Below are calculated values of the minimum direct gaps for 10 crystals of three elements. The method is PBE0, and the program is PySCF. The geometry of each crystal was relaxed beforehand, using PBE. Unlike the other columns, the mean atomic mass comes from the formula alone.

| crystal | mean atomic mass (u) | minimum direct gap (eV) |
|---|---|---|
| B4PN3 (P-43m) | 14.5 | 3.6 |
| LiCuCl2 (P3m1) | 35.3 | 3.4 |
| AgBiSe2 (R-3m) | 118.7 | 1.9 |
| LiAuCl2 (P3m1) | 68.7 | 2.9 |
| Al2PN (R3m) | 24.7 | 0.9 |
| Si2TeS3 (C2) | 46.7 | 3.7 |
| LiAgCl2 (P3m1) | 46.4 | 4.1 |
| InB3P4 (P-43m) | 33.9 | 1.4 |
| HfGeO4 (Cmmm) | 52.5 | 3.7 |
| BaLiBi (P-6m2) | 117.8 | 1.5 |

The minimum direct gap ranges from 0.9 eV for Al2PN to 4.1 eV for LiAgCl2. No clear link between the minimum direct gap and the mean atomic mass can be seen here. Consider LiCuCl2 3.4 eV, LiAgCl2 4.1 eV, LiAuCl2 2.9 eV. Only one element changes, going down its group. The minimum direct gap shows no steady trend.